Calculated distance to the site's neighbours and maximum gap near the Fermi level for point defects in crystals that contain germanium

The table lists distance to the site's neighbours and maximum gap near the Fermi level for 7 point defects in crystals that contain germanium, all calculated with r2SCAN+D3(BJ) in VASP 6.6.1.

```
crystal   crystal structure                      defect  mean distance to neighbours (Å)  max. gap near the Fermi level (eV)
GeSeS                  P3m1  Sb-doped, cell of 27 atoms                           2.6001                               0.301
Mg8SiGe3              Pm-3m  Ca-doped, cell of 24 atoms                           2.8214                               0.500
GeS2               P4_2/nmc  Te-doped, cell of 24 atoms                           2.5432                               0.663
GeSnS4                 P3m1                    6.25% Cl                           2.6562                               0.847
MgGeP2                I-42d                      25% Ag                           2.4771                               1.267
GeSiC2                P-6m2  Al-doped, cell of 36 atoms                           1.8922                               1.372
SiGe3O8                C2/m                    16.7% Ga                           1.9437                               3.315
```

- As a rule, though with exceptions, the maximum gap near the Fermi level is smaller in crystals whose distance to the site's neighbours is larger.
- Not every pair follows the tendency. The distance to the site's neighbours of Ca-doped Mg8SiGe3 is larger than that of Sb-doped GeSeS (2.8214 Å versus 2.6001 Å), while its maximum gap near the Fermi level of 0.500 eV is larger than the 0.301 eV of Sb-doped GeSeS.
- Looking down the distance to the site's neighbours column, the values run from 1.8922 Å for Al-doped GeSiC2 to 2.8214 Å for Ca-doped Mg8SiGe3.
- Among the 3 crystals that contain silicon, the mean distance to the site's neighbours comes to 2.2191 Å, while the others have a mean of 2.5692 Å.